**Values of distance to the site's neighbours, maximum gap near the Fermi level and change in volume per atom calculated for point defects in crystals that contain nitrogen**

The table lists the distance to the site's neighbours, maximum gap near the Fermi level and change in volume per atom of 7 point defects in crystals that contain nitrogen, calculated with HSE06 in the unnamed plane-wave code.

```
crystal	crystal structure	defect	mean distance to neighbours (Å)	max. gap near the Fermi level (eV)	change in volume (%)
Si3N4	P31c	Mn-doped, cell of 56 atoms	1.848	2.0	0.75
Mg2PN3	Cmc2_1	25% Sb	2.513	0.6	11.46
BN	wurtzite	Fe-doped, cell of 72 atoms	1.812	3.0	2.49
GaN	wurtzite	12.5% Au	2.144	1.2	3.54
CaPdBN	P4/nmm	C-doped, cell of 32 atoms	1.418	0.3	0.37
AlN	wurtzite	Mn-doped, cell of 72 atoms	1.962	2.2	0.38
Zn2PN3	Cmc2_1	6.25% Hg	2.232	3.7	1.50
```

Crystals with a larger change in volume per atom tend to have a larger distance to the site's neighbours as well. Compared with Mn-doped AlN, Fe-doped BN has a larger change in volume per atom (2.49 % against 0.38 %) but a smaller distance to the site's neighbours (1.812 Å against 1.962 Å), contrary to the trend. At the top of the change in volume per atom scale stands Mg2PN3 with 25% Sb with 11.46 %, at the bottom C-doped CaPdBN with 0.37 %.